# Table of maximum gap near the Fermi level, distance to the site's neighbours and change in volume per atom for tin-doped crystals

For 18 tin-doped crystals, the table gives the maximum gap near the Fermi level, distance to the site's neighbours and change in volume per atom as calculated with PBEsol. The calculations were run in the unnamed plane-wave code.

\begin{tabular}{lrrrrr}
\hline
crystal & crystal structure & defect & max. gap near the Fermi level (eV) & mean distance to neighbours (Å) & change in volume (\%) \\
\hline
InP & zinc blende & Sn-doped, cell of 32 atoms & 0.2 & 2.719 & 2.002 \\
Al3GaSb2AsP & Pm & Sn-doped, cell of 32 atoms & 0.4 & 2.628 & -0.005 \\
CsMnSb & P4/nmm & Sn-doped, cell of 24 atoms & 0.4 & 2.720 & 0.056 \\
Zn2GaAgSe4 & I-42m & Sn-doped, cell of 32 atoms & 0.4 & 2.676 & 2.367 \\
K5CuSb2 & R-3m & Sn-doped, +1.2\% biaxial strain in the (0001) plane, cell of 32 atoms & 0.4 & 2.486 & 0.525 \\
Al3CuP2Se2 & P-4m2 & Sn-doped, cell of 32 atoms & 0.5 & 2.572 & 2.324 \\
Al3Ga2Sb5 & C2 & Sn-doped, cell of 30 atoms & 0.6 & 2.840 & 2.713 \\
Ga3AsP2 & Cmc2\_1 & Sn-doped, cell of 24 atoms & 0.7 & 2.558 & 2.747 \\
Y2AgAuO4 & P-6m2 & Sn-doped, cell of 32 atoms & 0.8 & 2.198 & -0.491 \\
Ga2SeS2 & I4\_1md & Sn-doped, cell of 30 atoms & 0.9 & 2.621 & 1.804 \\
BeTe & zinc blende & Sn-doped, cell of 54 atoms & 1.0 & 2.482 & 0.052 \\
ZnS & zinc blende & Sn-doped, cell of 32 atoms & 1.1 & 2.701 & 3.552 \\
GaAlP2 & P3m1 & Sn-doped, cell of 36 atoms & 1.2 & 2.527 & 1.321 \\
CrBO3 & R-3c & Sn-doped, cell of 40 atoms & 1.2 & 2.067 & 3.632 \\
Cs2LiGaH4F2 & C2/m & Sn-doped, cell of 40 atoms & 1.5 & 1.976 & 4.284 \\
LiNbO3 & R3c & Sn-doped, cell of 40 atoms & 1.6 & 2.410 & 4.720 \\
SiS2 & I-42d & Sn-doped, cell of 48 atoms & 2.6 & 2.408 & 1.727 \\
Sc2Ge2O7 & C2/m & Sn-doped, cell of 33 atoms & 3.9 & 1.948 & 1.852 \\
\hline
\end{tabular}

In this table, a larger maximum gap near the Fermi level mostly goes along with a smaller distance to the site's neighbours. Sn-doped K5CuSb2 and Sn-doped ZnS are one counterexample. The maximum gap near the Fermi level of Sn-doped ZnS (1.1 eV) is larger than that of Sn-doped K5CuSb2 (0.4 eV), but the distance to the site's neighbours of Sn-doped ZnS (2.701 Å) is larger than that of Sn-doped K5CuSb2 (2.486 Å). The 4 crystals that contain oxygen have a mean distance to the site's neighbours of 2.156 Å, against 2.565 Å for the rest. The distance to the site's neighbours ranges from 1.948 Å for Sn-doped Sc2Ge2O7 to 2.840 Å for Sn-doped Al3Ga2Sb5.